The table below lists the distance to the site's neighbours and change in volume per atom of 13 point defects in crystals that contain ruthenium, all calculated with PBE in the unnamed plane-wave code.

```
crystal,crystal structure,defect,mean distance to neighbours (Å),change in volume (%)
RuP2,Pnnm,"Mn-doped, cell of 24 atoms",2.328,-1.07
ZrRu,CsCl type,"W-doped, cell of 32 atoms",2.765,-1.01
RuSi,P2_13,6.25% Fe,2.668,-0.98
RuS2,Pnnm,"Mn-doped, cell of 24 atoms",2.308,-0.86
Ba2Sr2RuMoO8,Amm2,"Y-doped, cell of 42 atoms",2.600,-0.52
Ba2NbRuO6,Fm-3m,"La-doped, cell of 40 atoms",2.792,-0.45
Ba3LiRu2O9,P6_3/mmc,"Pt-doped, cell of 30 atoms",2.008,0.43
Al2CoRu,Heusler,"Zn-doped, cell of 32 atoms",2.612,0.44
TaNbCoRu5,Immm,"Zr-doped, cell of 32 atoms",2.780,0.66
FeRuBi2O6,R3,"Co-doped, cell of 40 atoms",2.131,0.69
MgRuSn4,I4/mcm,"Cd-doped, cell of 24 atoms",3.033,0.78
Ru2O3,C2/c,4.17% F,2.209,1.01
Co3RuSi4,R3,"Pt-doped, cell of 32 atoms",2.663,1.75
```

If we sort the crystals by distance to the site's neighbours, their change in volume per atom follows no clear pattern. The distance to the site's neighbours ranges from 2.008 Å for Pt-doped Ba3LiRu2O9 up to 3.033 Å for Cd-doped MgRuSn4. Splitting the table in two, we find a mean distance to the site's neighbours of 2.348 Å for the 5 crystals that contain oxygen and of 2.645 Å for the rest. Take RuSi with 6.25% Fe and Pt-doped Co3RuSi4: their distances to the site's neighbours (2.668 Å and 2.663 Å) are close, while their changes in volume per atom (−0.98 % and 1.75 %) are clearly apart.